### Mean nearest-neighbour distance and minimum optical phonon frequency for a set of crystals of two elements

The table covers 12 crystals of two elements. Each row gives mean nearest-neighbour distance and minimum optical phonon frequency as calculated with PET-MAD-S 1.6, using UPET.

| crystal | mean nearest-neighbour distance (Å) | min. optical phonon at Γ (cm⁻¹) |
|---|---|---|
| MgTe3 (P-42_1m) | 2.87 | 16.9 |
| NbAl5 (P-3m1) | 2.81 | 17.5 |
| Ta2I (C2/m) | 2.75 | 59.5 |
| RbF (P6_3/mmc) | 2.73 | 63.5 |
| In3Cu2 (C2/m) | 2.70 | 38.1 |
| Ge3Sb5 (P4mm) | 2.66 | 52.8 |
| TaZn2 (cubic Laves) | 2.63 | 106.7 |
| TiSi2 (fluorite) | 2.56 | 213.3 |
| SiGe3 (R-3m) | 2.41 | 53.1 |
| Al3S4 (Fd-3m) | 2.34 | 140.9 |
| YH2 (fluorite) | 2.26 | 899.4 |
| Ta2F (Fmmm) | 2.07 | 89.1 |

The minimum optical phonon frequency and the mean nearest-neighbour distance mostly run against each other. A higher minimum optical phonon frequency usually comes with a smaller mean nearest-neighbour distance. TiSi2 and Ta2F go against this: TiSi2 has the higher minimum optical phonon frequency (213.3 cm⁻¹ against 89.1 cm⁻¹), yet its mean nearest-neighbour distance is larger, 2.56 Å against 2.07 Å. The mean nearest-neighbour distance ranges from 2.07 Å for Ta2F up to 2.87 Å for MgTe3.